Mean nearest-neighbour distance and formation energy for a set of crystals that contain aluminium

For 8 crystals that contain aluminium we computed the mean nearest-neighbour distance and formation energy at the PBEsol level in GPAW. The results are given in the following table.

| crystal | structure | mean nearest-neighbour distance (Å) | formation energy (eV/atom) |
|---|---|---|---|
| Zr3HfAlN3 | P-6m2 | 2.333 | -1.5949 |
| YAl8Co4 | I4/mmm | 2.539 | -0.5298 |
| Al4Ni3Cu2Pt | P3m1 | 2.392 | -0.4309 |
| Zn3Al3Sb2AsSe3 | Cm | 2.473 | -0.4270 |
| AlGa3As2P2 | Fmm2 | 2.401 | -0.3769 |
| AlGa3Sb3As | Amm2 | 2.570 | -0.1474 |
| Mn2AlAu | P4/mmm | 2.684 | -0.0408 |
| AlCuIN | R3m | 2.107 | 0.1911 |

Looking at the mean nearest-neighbour distance, Mn2AlAu comes out on top with 2.684 Å, and AlCuIN comes last with 2.107 Å. Comparing the mean nearest-neighbour distance with the formation energy across the table shows no clear pattern.

Calculations of this kind do not show whether all of these crystals can be made, and some of them exist only on paper.